**Calculated density, lattice parameter a and formation energy for crystals of space group C222 that contain selenium**

This table contains calculated values of density, lattice parameter a and formation energy for 8 crystals of space group C222 that contain selenium. The calculations used PBEsol and were carried out in GPAW. The mean atomic mass is not a calculated result. It follows directly from the chemical formula.

```json
[
  {"crystal": "Zn5TeSeS3", "density (g/cm³)": 4.9, "mean atomic mass (u)": 62.97, "a (Å)": 5.5646, "formation energy (eV/atom)": -0.6805},
  {"crystal": "Fe2TeSe", "density (g/cm³)": 6.1, "mean atomic mass (u)": 79.57, "a (Å)": 5.6185, "formation energy (eV/atom)": 0.1457},
  {"crystal": "Mn2TeSe", "density (g/cm³)": 5.1, "mean atomic mass (u)": 79.11, "a (Å)": 5.7946, "formation energy (eV/atom)": -0.0986},
  {"crystal": "Sn2Se6C", "density (g/cm³)": 4.1, "mean atomic mass (u)": 80.36, "a (Å)": 6.3612, "formation energy (eV/atom)": 0.2974},
  {"crystal": "GaGe2Sb3Se8", "density (g/cm³)": 5.9, "mean atomic mass (u)": 86.57, "a (Å)": 7.8588, "formation energy (eV/atom)": -0.1898},
  {"crystal": "ScGe2Sb3Se8", "density (g/cm³)": 5.7, "mean atomic mass (u)": 84.80, "a (Å)": 7.9071, "formation energy (eV/atom)": -0.4094},
  {"crystal": "InGe2Sb3Se8", "density (g/cm³)": 6.0, "mean atomic mass (u)": 89.79, "a (Å)": 7.9443, "formation energy (eV/atom)": -0.2038},
  {"crystal": "Ge2BiSb3Se8", "density (g/cm³)": 6.2, "mean atomic mass (u)": 96.52, "a (Å)": 8.0282, "formation energy (eV/atom)": -0.1849}
]
```

Of all entries, Ge2BiSb3Se8 has the largest lattice parameter a, 8.0282 Å, and Zn5TeSeS3 the smallest, 5.5646 Å. In general, where the mean atomic mass is higher, the lattice parameter a is larger too. Compare Fe2TeSe (mean atomic mass 79.57 u, lattice parameter a 5.6185 Å) with Mn2TeSe (mean atomic mass 79.11 u, lattice parameter a 5.7946 Å). Here the crystal with the higher mean atomic mass has the smaller lattice parameter a. Of the crystals in the table, 4 contain germanium. Their mean lattice parameter a is 7.9346 Å, compared with 5.8347 Å for the others.